The following table contains the calculated density and mean nearest-neighbour distance for 15 crystals of space group Cmmm. All values were obtained with PBEsol in VASP 6.6.1.

\begin{tabular}{lrr}
\hline
crystal & density (g/cm³) & mean nearest-neighbour distance (Å) \\
\hline
RuPbS4 & 5.6 & 2.39 \\
TaNb2W3 & 15.4 & 2.74 \\
TiRuO4 & 5.6 & 1.95 \\
La2LuTaO7 & 7.9 & 2.14 \\
RbKAl2Cl8 & 2.5 & 2.51 \\
ZrNb3O8 & 6.7 & 2.14 \\
HfNb7N8 & 9.2 & 2.17 \\
CaGe2 & 4.5 & 2.66 \\
VCoO4 & 5.4 & 1.86 \\
Al4Sb3As & 5.5 & 2.88 \\
W3S7O2 & 4.6 & 2.19 \\
Na3BiO4 & 5.4 & 2.22 \\
HfTi2Pb3S9 & 5.9 & 2.47 \\
Zr4CN3 & 7.2 & 2.29 \\
HfNb3Se8 & 6.4 & 2.53 \\
\hline
\end{tabular}

A comparison of the mean nearest-neighbour distance with the density revealed no systematic connection for these crystals. The density was highest for TaNb2W3 (15.4 g/cm³) and lowest for RbKAl2Cl8 (2.5 g/cm³).

Calculations of this kind do not show whether all of these crystals can be made, and some of them exist only on paper.